This entry collects maximum shift of a host atom and outward shift of the neighbours for 11 germanium vacancies. None of the values is measured: I calculated all of them in Quantum ESPRESSO 7.5 with PBEsol.

```
crystal    crystal structure                                       defect  max. shift of a host atom (Å)  mean outward shift of neighbours (Å)
GeSn3Te4                 R3m                 Ge vacancy, cell of 31 atoms                          0.263                                  0.26
GeO2                    Pbcn                 Ge vacancy, cell of 23 atoms                          0.149                                  0.08
BaCaGe2O6             P4/mmm                 Ge vacancy, cell of 39 atoms                          0.271                                  0.17
CoGe                   P2_13                 Ge vacancy, cell of 31 atoms                          0.142                                 -0.03
ZnGeN2                   R3m                 Ge vacancy, cell of 27 atoms                          0.408                                  0.29
Si3Ge5                   R3m  Ge vacancy (site 4 of 10), cell of 47 atoms                          0.561                                 -0.40
SiGeO4                  Pmmm   Ge vacancy (site 1 of 2), cell of 35 atoms                          0.097                                  0.05
NbGe2                 P6_222                 Ge vacancy, cell of 26 atoms                          0.168                                 -0.03
W2Ge3                 I4/mmm  Ge vacancy (14-fold site), cell of 24 atoms                          0.215                                 -0.02
LaCu2Ge2              I4/mmm                 Ge vacancy, cell of 24 atoms                          0.242                                 -0.20
Ge5Sn                   P3m1   Ge vacancy (site 3 of 5), cell of 23 atoms                          1.080                                 -0.46
```

The maximum shift of a host atom does not follow the outward shift of the neighbours in any clear way here. The maximum shift of a host atom ranges from 0.097 Å for the Ge vacancy in SiGeO4 to 1.080 Å for the Ge vacancy in Ge5Sn.